## Band gap, mean nearest-neighbour distance and Young's modulus, computed for crystals of space group Cm

The table below lists band gap, mean nearest-neighbour distance and Young's modulus for 8 crystals of space group Cm, all calculated with PBE+D3(BJ) in the unnamed code.

| crystal | band gap (eV) | mean nearest-neighbour distance (Å) | Young's modulus (GPa) |
|---|---|---|---|
| GaInTeSe | 0.306 | 2.60 | 32 |
| In6Te2Se3S | 0.294 | 2.66 | 35 |
| In4TeSe2S | 0.254 | 2.64 | 35 |
| Nb2Se3SBr4 | 0.801 | 2.49 | 40 |
| Al2GaInTeSe3 | 1.013 | 2.50 | 41 |
| Al3GaTeSe3 | 1.036 | 2.49 | 43 |
| P4Se5S | 0.000 | 2.36 | 61 |
| TaWS4 | 0.000 | 2.42 | 106 |

Sorting the table by band gap does not bring the Young's moduli into any clear order. A mean band gap of 0.270 eV holds for the 5 crystals that contain sulfur. For the remaining crystals it is 0.785 eV.